Below, 8 crystals of space group I-42m are listed together with their band gaps, which were obtained from HSEsol calculations in VASP 6.6.1. The structures used here had been relaxed beforehand with PBEsol. The mean atomic mass is included for reference and follows from the formula rather than from the calculations. Some of these crystals exist only on paper, and calculations of this kind do not show whether all of them can be made.

```
crystal,mean atomic mass (u),band gap (eV)
In4BiP3,95.15,0.41
In4SbP3,84.25,0.88
In4AsP3,78.39,1.07
Cu2ZnSnSe4,78.38,0.54
ZrHf2TiS8,62.71,1.46
Cu2ZnSnS4,54.93,1.09
ZrHf2TiO8,52.01,5.03
Zr2HfTiO8,44.73,5.04
```

The smallest band gap was calculated for In4BiP3 and the largest for Zr2HfTiO8, with values of 0.41 eV and 5.04 eV respectively. Where the mean atomic mass is higher, the band gap is mostly smaller.

An exception is found in In4SbP3 and Cu2ZnSnSe4: the mean atomic mass of In4SbP3 is higher (84.25 u against 78.38 u), yet its band gap is larger (0.88 eV against 0.54 eV). The mean band gap is 3.84 eV for the 3 crystals that contain zirconium and 0.80 eV for all others.